**Density, formation energy and mean nearest-neighbour distance of crystals that contain strontium, calculated values**

For this sheet I ran PET-OMat-S calculations in UPET on 8 crystals that contain strontium. The table gives the resulting density, formation energy and mean nearest-neighbour distance.

| crystal | structure | density (g/cm³) | formation energy (eV/atom) | mean nearest-neighbour distance (Å) |
|---|---|---|---|---|
| SrMg2CdH8 | P-3m1 | 2.9 | 0.0442 | 1.980 |
| SrAl2Si2 | P-3m1 | 2.9 | -0.2826 | 2.669 |
| Rb2Sr2I3Cl3 | Pmmm | 3.0 | -2.0339 | 3.214 |
| Na3SrYSe4 | P-43m | 3.1 | -1.2794 | 2.855 |
| SrZn2N2 | P2/m | 5.3 | -0.1096 | 2.110 |
| Sr2AlPd2 | Fdd2 | 5.5 | -0.6742 | 2.814 |
| SrAuSi3 | I4mm | 6.2 | -0.3642 | 2.678 |
| Sr2MnReSb4 | I-4m2 | 7.0 | -0.3240 | 2.949 |

In most cases, the crystal with the higher formation energy has the smaller mean nearest-neighbour distance. One counterexample is Sr2MnReSb4 compared with Sr2AlPd2. Its formation energy is higher (-0.3240 eV/atom versus -0.6742 eV/atom), while its mean nearest-neighbour distance is larger (2.949 Å versus 2.814 Å). The formation energy ranges from -2.0339 eV/atom for Rb2Sr2I3Cl3 up to 0.0442 eV/atom for SrMg2CdH8.